For 9 point defects in crystals that contain zinc, the gap between filled and empty levels and maximum atomic spin moment were calculated with HSE06 in VASP, and the results are collected in the following table. The geometries had been obtained in advance by relaxation with r2SCAN.

```
crystal,crystal structure,defect,gap between filled and empty levels (eV),max. spin moment of an atom (μB)
ZnAg2SiS4,Pc,"Cu-doped, cell of 32 atoms",0.53,0.411
ZnI2,–,"S-doped, sheet, cell of 36 atoms",1.46,0.485
ZnAg2SiTe4,I-4,"I-doped, cell of 40 atoms",0.76,0.202
ZnCr2O4,I4_1/amd,"O vacancy, cell of 27 atoms",2.77,3.016
Mg2ZnO3,P-6m2,25% Cu,1.63,0.750
Zn2Co3O8,P6_3mc,"Mg-doped, cell of 26 atoms",1.74,0.801
MgZn2Se3,P3m1,"Mg vacancy, cell of 23 atoms",0.00,0.291
ZnTe,wurtzite,"Fe-doped, cell of 36 atoms",1.38,3.526
ZnS,P6_3mc,"Rh-doped, cell of 32 atoms",1.62,1.910
```

- As a rule, though not without exceptions, the crystals with the larger gaps between filled and empty levels are also those with the larger maximum atomic spin moments.
- Comparison of Mg2ZnO3 with 25% Cu with Fe-doped ZnTe shows a departure from this pattern. The gap between filled and empty levels of Mg2ZnO3 with 25% Cu is larger (1.63 eV compared with 1.38 eV), whereas its maximum atomic spin moment is smaller (0.750 μB compared with 3.526 μB).
- The values of the gap between filled and empty levels extend from 0.00 eV, obtained for the Mg vacancy in MgZn2Se3, up to 2.77 eV, obtained for the O vacancy in ZnCr2O4.